**Crystals of three elements: calculated density of states near the Fermi level, formation energy and volume per atom**

I ran r2SCAN calculations in GPAW for 15 crystals of three elements, and the table below gives the density of states near the Fermi level, formation energy and volume per atom that came out of them. The mean atomic mass follows from the formula of each crystal and is not one of the calculated results.

```
crystal	DOS within 0.2 eV of the Fermi level (states/eV per atom)	mean atomic mass (u)	formation energy (eV/atom)	volume per atom (Å³)
Ge4SnC (I-4m2)	0.16	70.2	0.508	20.59
NbVN2 (Pmm2)	0.11	43.0	-1.265	9.75
TiCu2W (P4mm)	1.08	89.7	0.180	13.97
Ti3Cu5Mo2 (P3m1)	0.94	65.3	0.194	14.18
TlAg2Se2 (I4/mmm)	0.70	115.6	-0.178	24.51
Nb3Mo3C4 (P4mm)	0.46	61.5	-0.357	12.26
Rh3Si2Se2 (R-3m)	0.42	74.7	-0.194	16.31
PdIrSi2 (Pmm2)	0.29	88.7	-0.487	13.88
NbWO4 (I-4m2)	0.23	56.8	-2.332	11.18
GaInBi2 (R-3m)	0.57	150.6	0.084	28.23
ZnHgAs (half-Heusler)	0.54	113.6	0.227	22.57
Li2InNi (F-43m)	0.45	46.8	-0.202	14.64
CuAg2Sb (Pmn2_1)	0.22	100.3	0.122	18.07
TaSi3C4 (P3m1)	0.28	39.2	-0.135	11.33
Ta4CN3 (Pm-3m)	0.41	97.2	-0.902	10.76
```

- GaInBi2 comes out with the largest volume per atom in the table (28.23 Å³), and NbVN2 with the smallest volume per atom (9.75 Å³).
- The volume per atom follows the formation energy fairly well, in the sense that crystals whose formation energy is higher mostly have a larger volume per atom too.
- An example that does not follow the pattern is Ti3Cu5Mo2, whose formation energy of 0.194 eV/atom exceeds the −0.178 eV/atom of TlAg2Se2, while the volume per atom of Ti3Cu5Mo2 (14.18 Å³) is smaller than that of TlAg2Se2 (24.51 Å³).
- The mean volume per atom is 11.06 Å³ for the 3 crystals that contain niobium and 17.42 Å³ for all the others.